# Bulk modulus, Fermi velocity, Debye temperature and lattice parameter a calculated for crystals of the CsCl type

The values in the table were obtained from r2SCAN+rVV10 calculations in the unnamed plane-wave code and cover the bulk modulus, Fermi velocity, Debye temperature and lattice parameter a of 6 crystals of the CsCl type.

```
crystal	bulk modulus (GPa)	mean Fermi velocity (×10⁵ m/s)	elastic Debye temperature (K)	a (Å)
AlIr	257	4.3	404.0	2.986
AlRu	226	5.9	543.7	2.976
AlRh	219	5.7	512.2	2.971
AlNi	180	7.1	547.2	2.857
TiCo	165	4.1	516.5	2.979
InNi	142	7.6	302.3	3.101
```

In this set, the Debye temperature was highest for AlNi, with 547.2 K, and lowest for InNi, with 302.3 K. The Debye temperature and the lattice parameter a mostly ran in opposite directions: crystals with a higher Debye temperature generally showed a smaller lattice parameter a. The tendency did not hold for AlRu and AlRh. Although the Debye temperature of AlRu was higher (543.7 K, compared with 512.2 K), its lattice parameter a came out larger (2.976 Å, compared with 2.971 Å).